Defect formation energy, maximum shift of a host atom and outward shift of the neighbours for a set of point defects in crystals that contain antimony

The following 9 point defects in crystals that contain antimony were calculated with PBEsol, using VASP 6.6.1. For each crystal the table shows the defect formation energy, maximum shift of a host atom and outward shift of the neighbours.

```
crystal       crystal structure                                                       defect  defect formation energy (eV)  max. shift of a host atom (Å)  mean outward shift of neighbours (Å)
AlInSbP                    Pmm2                                  P vacancy, cell of 31 atoms                           2.5                          0.791                                 -0.31
Ga3In2Sb2As3                R3m  Ga-on-Sb antisite (next to 3 Ga and 1 In), cell of 30 atoms                           1.1                          0.173                                 -0.17
In5Sb2As3                   R3m            As-on-Sb antisite (site 1 of 2), cell of 30 atoms                          -0.3                          0.139                                 -0.14
LuNiSb             half-Heusler                                 Sb vacancy, cell of 23 atoms                           4.6                          0.128                                  0.13
Al4Sb2AsP                    Cm                           Sb-on-P antisite, cell of 32 atoms                           0.7                          0.236                                  0.22
SbTeCl                        –                   Te-on-Cl antisite, sheet, cell of 36 atoms                           1.9                          0.124                                 -0.01
Ga8SbAs6P                  Pmm2    P-on-Ga antisite (next to 3 As and 1 P), cell of 32 atoms                           2.3                          0.179                                  0.05
AlIn3SbN3                  Pmm2                          Al-on-Sb antisite, cell of 32 atoms                           0.2                          0.476                                 -0.08
InAlSb2                    P3m1                          Al-on-In antisite, cell of 36 atoms                          -0.1                          0.122                                 -0.12
```

For this set of crystals, the defect formation energy does not follow the maximum shift of a host atom in any obvious way.

The defect energies given here are for neutral defects, with atoms exchanged with the pure elements.